For 14 crystals of space group P-4m2, the mean nearest-neighbour distance and maximum zone-centre phonon frequency without LO shift were calculated with PET-OMat-S in UPET and collected in the table below. The column of mean atomic masses was obtained from the formulas, not from the calculations.

```
crystal        mean nearest-neighbour distance (Å)  mean atomic mass (u)  max. phonon at Γ, no LO shift (cm⁻¹)
Ni3Pt3Pb2                                   2.7855                   147                                 176.5
Si3Ge                                       2.3854                    39                                 480.4
La3V3Tl2C2                                  2.4642                   100                                 583.1
TiTaO4                                      1.9966                    49                                 672.5
LiNd2AgBi4                                  3.1174                   155                                 311.7
Si3C                                        2.0697                    24                                 635.3
GeSn2C                                      2.3817                    81                                 448.1
Cs2Pb2Br3Cl3                                3.1542                   103                                 198.9
Hf4Ti2SiGeO16                               1.8163                    49                                 961.7
Pb2TeSe                                     3.0348                   155                                 117.5
Sr3Zr3In2N2                                 2.5573                    79                                 501.4
SiGeSn2O8                                   1.7177                    39                                1075.8
SiGe2Pb                                     2.5450                    95                                 330.6
V3C2F                                       2.1266                    33                                 553.3
```

A higher maximum zone-centre phonon frequency without LO shift mostly went together with a smaller mean nearest-neighbour distance. Not every crystal followed this tendency. La3V3Tl2C2, with a maximum zone-centre phonon frequency without LO shift of 583.1 cm⁻¹, had a higher maximum zone-centre phonon frequency without LO shift than GeSn2C (448.1 cm⁻¹), yet its mean nearest-neighbour distance of 2.4642 Å was larger than the 2.3817 Å of GeSn2C. A mean maximum zone-centre phonon frequency without LO shift of 903.3 cm⁻¹ was found for the 3 crystals that contain oxygen, compared with 394.3 cm⁻¹ for the remainder.